## Computed volume per atom and effective hole mass of crystals that contain tin

The table below lists the volume per atom and effective hole mass of 10 crystals that contain tin, calculated with PBEsol in VASP.

| crystal | structure | volume per atom (Å³) | hole mass (mₑ) |
|---|---|---|---|
| Cd3SnTeSe3 | P3m1 | 31.303 | 0.4 |
| SiSnSe4 | C2 | 30.603 | 0.9 |
| Sc2SnPbO6 | Pmm2 | 15.754 | 0.7 |
| ZrHfSn2Pb4O12 | Amm2 | 13.970 | 0.6 |
| BaSrHfSnO6 | P4/nmm | 13.915 | 1.2 |
| Sr3HfTiSnO9 | Amm2 | 13.017 | 1.3 |
| SiGeSnC3 | Cm | 12.665 | 0.4 |
| Zr4Zn3SnO12 | Im-3 | 12.023 | 4.8 |
| Na2WSnO6 | R-3 | 11.776 | 3.0 |
| SiSn3O8 | R-3 | 10.121 | 2.2 |

The largest volume per atom in the table belongs to Cd3SnTeSe3 (31.303 Å³), and the smallest to SiSn3O8 (10.121 Å³). There is a general tendency for the volume per atom to be smaller in crystals whose effective hole mass is larger, with some departures. One departure from the trend: SiSnSe4 has a larger effective hole mass than SiGeSnC3 (0.9 mₑ versus 0.4 mₑ), while its volume per atom is larger (30.603 Å³ versus 12.665 Å³). Likewise, Zr4Zn3SnO12 has a larger effective hole mass than SiSn3O8 (4.8 mₑ compared with 2.2 mₑ), while the volume per atom of Zr4Zn3SnO12, 12.023 Å³, is larger than the 10.121 Å³ found for SiSn3O8. Of the crystals listed, 7 contain oxygen. Their mean volume per atom is 12.939 Å³, while the others have a mean of 24.857 Å³.